We calculate the substitution energy, distance to the site's neighbours, change in volume per atom and density of states near the Fermi level of 13 germanium-doped crystals with PBEsol, using the unnamed code, and collect the results below.

| crystal | crystal structure | defect | substitution energy (eV) | mean distance to neighbours (Å) | change in volume (%) | DOS within 0.4 eV of the Fermi level (states/eV per atom) |
|---|---|---|---|---|---|---|
| AlAs | NiAs type | Ge-doped, cell of 72 atoms | 1.0 | 2.64 | 0.1 | 0.26 |
| TiAlCu2 | Heusler | Ge-doped, cell of 32 atoms | 0.7 | 2.61 | 0.0 | 0.49 |
| ThAl2 | cubic Laves | Ge-doped, cell of 24 atoms | -0.2 | 2.86 | -0.3 | 0.81 |
| LaGa2PtIr | Cmme | Ge-doped, cell of 30 atoms | -0.3 | 2.46 | -0.2 | 0.53 |
| NiPtAs4 | P2_1/c | Ge-doped, cell of 24 atoms | 0.4 | 2.46 | 0.0 | 0.25 |
| In8As5N3 | I-4m2 | Ge-doped, cell of 32 atoms | 0.9 | 2.62 | 0.0 | 0.24 |
| AcN | wurtzite | Ge-doped, cell of 48 atoms | 2.6 | 2.95 | 1.7 | 0.26 |
| Al6Co3NiRu2 | Pmmm | Ge-doped, cell of 24 atoms | 0.6 | 2.66 | 0.1 | 0.44 |
| MgSnAs2 | R3m | Ge-doped, cell of 28 atoms | 1.7 | 2.59 | 0.5 | 0.23 |
| AlPt | P2_13 | Ge-doped, cell of 32 atoms | 1.4 | 2.61 | 0.3 | 0.12 |
| NbPt2Si3 | Pmc2_1 | Ge-doped, cell of 24 atoms | 0.5 | 2.65 | 0.7 | 0.31 |
| Ti2GaN | P6_3/mmc | Ge-doped, cell of 32 atoms | -0.1 | 2.86 | -0.2 | 0.43 |
| Ga2Mo2C | P6_3/mmc | Ge-doped, cell of 40 atoms | 0.0 | 2.86 | 0.1 | 0.41 |

Crystals with a higher substitution energy mostly have a lower density of states near the Fermi level. The trend fails for Ge-doped TiAlCu2 against Ge-doped NiPtAs4: Ge-doped TiAlCu2 leads in substitution energy (0.7 eV against 0.4 eV), but its density of states near the Fermi level is higher (0.49 states/eV per atom against 0.25 states/eV per atom). The defects carry no charge. Their energies assume that atoms are exchanged with the pure elements.